For 6 crystals that contain titanium, I calculated density, density of states at the Fermi level and volume per atom with PBE in the unnamed code, and the table collects them. The column for mean atomic mass doesn't depend on the calculations at all, only on the formula.

```
crystal             density (g/cm³)  mean atomic mass (u)  DOS at the Fermi level (states/eV per atom)  volume per atom (Å³)
TiGe (P6_3/mmc)                4.61                 60.25                                        0.258                  21.7
Ba2TiMnO6 (P4/mmm)             6.27                 47.35                                        0.086                  12.5
Ti3W3SiGe2 (P-62m)            10.25                 96.50                                        0.882                  15.6
TiNb (Cmmm)                    6.64                 70.39                                        1.755                  17.6
Ti4Al3Ga (Pmmm)                4.41                 42.77                                        0.874                  16.1
Ba2TiPbO6 (P4/mmm)             7.08                 62.57                                        0.023                  14.7
```

The highest density in the table belongs to Ti3W3SiGe2 at 10.25 g/cm³, and the lowest to Ti4Al3Ga at 4.41 g/cm³. In general, a higher mean atomic mass comes with a higher density in this table.

TiGe goes against this: its mean atomic mass is higher than that of Ba2TiMnO6 (60.25 u against 47.35 u), yet its density is lower, 4.61 g/cm³ against 6.27 g/cm³. Density is mean atomic mass over volume per atom. For TiGe the volume per atom is 21.7 Å³, for Ba2TiMnO6 it is 12.5 Å³, and this difference is large enough that TiGe comes out less dense despite its heavier atoms.

Volumes calculated with PBE typically run slightly large, which pushes the densities slightly low.